**Computed minimum direct gap, electron affinity and ionisation energy for films that contain chlorine**

For 8 films that contain chlorine, the minimum direct gap, electron affinity and ionisation energy were calculated with HSE06 using VASP 6.6.1, and the results are collected below. Lattice parameters and atomic positions were fixed at the values from a PBE relaxation.

| crystal | crystal structure | film | minimum direct gap (eV) | electron affinity (eV) | ionisation energy (eV) |
|---|---|---|---|---|---|
| Na2ClF(110) | P4/mmm | 13.3 Å | 6.67 | 1.38 | 8.1 |
| K4NaCl5(100) | C2/m | 19.1 Å | 4.69 | 1.07 | 5.8 |
| Cs2GaAgCl6(11-20) | P-3m1 | 14.8 Å | 3.68 | 2.92 | 6.6 |
| KCl(110) | rock salt | 15.8 Å | 5.55 | 1.22 | 6.8 |
| Cs2TeCl6(111) | Fm-3m | 18.7 Å | 3.70 | 3.10 | 6.7 |
| Cd2AsCl(11-20) | P3m1 | 9.0 Å | 1.45 | 4.08 | 5.5 |
| LiCl(001) | rock salt | 15.4 Å | 7.10 | 1.00 | 8.1 |
| Sn2SbCl(11-20) | R-3m | 4.5 Å | 1.09 | 3.74 | 4.7 |

The minimum direct gap is usually larger where the ionisation energy is higher. Exceptions exist. One is Cs2GaAgCl6(11-20), whose ionisation energy of 6.6 eV is higher than the 5.8 eV of K4NaCl5(100), while its minimum direct gap of 3.68 eV is smaller than the 4.69 eV of K4NaCl5(100).